## Point defects in crystals that contain nickel: calculated maximum gap near the Fermi level, maximum shift of a host atom and maximum atomic spin moment

For this exercise we take 8 point defects in crystals that contain nickel and tabulate their maximum gap near the Fermi level, maximum shift of a host atom and maximum atomic spin moment, values that were calculated with r2SCAN+rVV10 using the unnamed code.

```json
[
  {"crystal": "NiO2", "crystal structure": "P-3m1", "defect": "F interstitial, cell of 28 atoms", "max. gap near the Fermi level (eV)": 0.7, "max. shift of a host atom (Å)": 0.24, "max. spin moment of an atom (μB)": 0.27},
  {"crystal": "NiWO4", "crystal structure": "P2/c", "defect": "Ni vacancy, cell of 23 atoms", "max. gap near the Fermi level (eV)": 1.3, "max. shift of a host atom (Å)": 0.13, "max. spin moment of an atom (μB)": 1.43},
  {"crystal": "KNiF3", "crystal structure": "cubic perovskite", "defect": "Ni vacancy, cell of 39 atoms", "max. gap near the Fermi level (eV)": 1.8, "max. shift of a host atom (Å)": 0.18, "max. spin moment of an atom (μB)": 1.68},
  {"crystal": "ScNiSb", "crystal structure": "half-Heusler", "defect": "Sb vacancy, cell of 47 atoms", "max. gap near the Fermi level (eV)": 0.2, "max. shift of a host atom (Å)": 0.12, "max. spin moment of an atom (μB)": 0.05},
  {"crystal": "MnNiHO3", "crystal structure": "Cmc2_1", "defect": "Ni vacancy, cell of 23 atoms", "max. gap near the Fermi level (eV)": 0.7, "max. shift of a host atom (Å)": 0.47, "max. spin moment of an atom (μB)": 3.27},
  {"crystal": "MnNiF6", "crystal structure": "R-3", "defect": "Ni vacancy, cell of 31 atoms", "max. gap near the Fermi level (eV)": 2.1, "max. shift of a host atom (Å)": 0.09, "max. spin moment of an atom (μB)": 2.63},
  {"crystal": "Mg6NiO8", "crystal structure": "Fm-3m", "defect": "Li interstitial, cell of 61 atoms", "max. gap near the Fermi level (eV)": 0.6, "max. shift of a host atom (Å)": 0.27, "max. spin moment of an atom (μB)": 0.84},
  {"crystal": "MgNiO3", "crystal structure": "R-3", "defect": "H interstitial, cell of 41 atoms", "max. gap near the Fermi level (eV)": 1.0, "max. shift of a host atom (Å)": 0.35, "max. spin moment of an atom (μB)": 0.85}
]
```

The maximum gap near the Fermi level is largest for the Ni vacancy in MnNiF6, at 2.1 eV, and smallest for the Sb vacancy in ScNiSb, at 0.2 eV. If we order the crystals by maximum atomic spin moment, the maximum gap near the Fermi level mostly increases along the list, so a larger maximum atomic spin moment tends to come with a larger maximum gap near the Fermi level. A case that runs against it is the Ni vacancy in MnNiHO3, whose maximum atomic spin moment of 3.27 μB exceeds the 1.43 μB of the Ni vacancy in NiWO4, while its maximum gap near the Fermi level of 0.7 eV is smaller than the value for the Ni vacancy in NiWO4, 1.3 eV.